Below you'll find formation energy and mean nearest-neighbour distance for 12 crystals of space group R3m. These are calculated values. I used MACE 0.3.16 with MACE-MPA-0. The mean atomic mass column comes straight from the formula, not from the calculations.

```
crystal     formation energy (eV/atom)  mean atomic mass (u)  mean nearest-neighbour distance (Å)
Li4CdAu2Sn                       −0.48                    82                                2.804
Al4Ag3                           −0.04                    62                                2.775
GaAgTe2                          −0.24                   108                                2.682
GaIn3P4                          −0.26                    67                                2.513
Al4GaSbAs4                       −0.40                    60                                2.488
Si6SnPb                           0.21                    62                                2.461
TiNbAl2Co8                       −0.22                    56                                2.459
BeGeAs2                          −0.13                    58                                2.322
AlCuS2                           −0.73                    39                                2.239
Zn5Cd2O7                         −1.41                    47                                2.022
MgSO                             −1.39                    24                                1.828
Si3Ge2C5                          0.22                    29                                1.811
```

Li4CdAu2Sn has the largest mean nearest-neighbour distance, at 2.804 Å. Si3Ge2C5 has the smallest, at 1.811 Å. If you sort by mean atomic mass, the mean nearest-neighbour distance mostly rises along with it. A higher mean atomic mass tends to mean a larger mean nearest-neighbour distance. GaIn3P4 and Al4Ag3 go against this. GaIn3P4 has the higher mean atomic mass of the two (67 u against 62 u), but its mean nearest-neighbour distance is smaller: 2.513 Å against 2.775 Å.